### Computed ionisation energy, electron affinity and minimum direct gap across films that contain selenium

The table below lists the ionisation energy, electron affinity and minimum direct gap of 9 films that contain selenium, all calculated with HSE06 in VASP. The crystal structures had been relaxed beforehand with PBE.

```
crystal          crystal structure                    film  ionisation energy (eV)  electron affinity (eV)  minimum direct gap (eV)
GeSe2(010)                    Fdd2                  22.1 Å                     6.4                    4.44                    1.988
MgPbSeS(11-20)                 R3m                   6.1 Å                     5.0                    3.59                    1.447
SnSe(001)                rock salt                  12.1 Å                     4.4                    3.54                    0.845
ZnSe(110)              zinc blende                   6.1 Å                     6.3                    3.42                    2.924
Cd5Te3Se2(010)                  Cm                   4.6 Å                     6.1                    3.37                    2.705
NaBiTeSe(11-20)                R3m                   8.7 Å                     5.4                    3.37                    2.102
MgZnSe2(10-10)              P6_3mc                   3.6 Å                     6.6                    3.12                    3.526
Mg5Se2S3(11-20)                R3m                   4.1 Å                     6.9                    2.98                    3.923
Si3Se2O4(100)                    –  8 Å, Se at the surface                     6.5                    1.92                    4.763
```

In most cases, a crystal with a larger minimum direct gap has a smaller electron affinity. Compared with SnSe(001), GeSe2(010) has the larger minimum direct gap (1.988 eV against 0.845 eV). Even so, its electron affinity is larger: 4.44 eV against 3.54 eV. Among these crystals, the largest electron affinity belongs to GeSe2(010) (4.44 eV) and the smallest electron affinity to Si3Se2O4(100) (1.92 eV).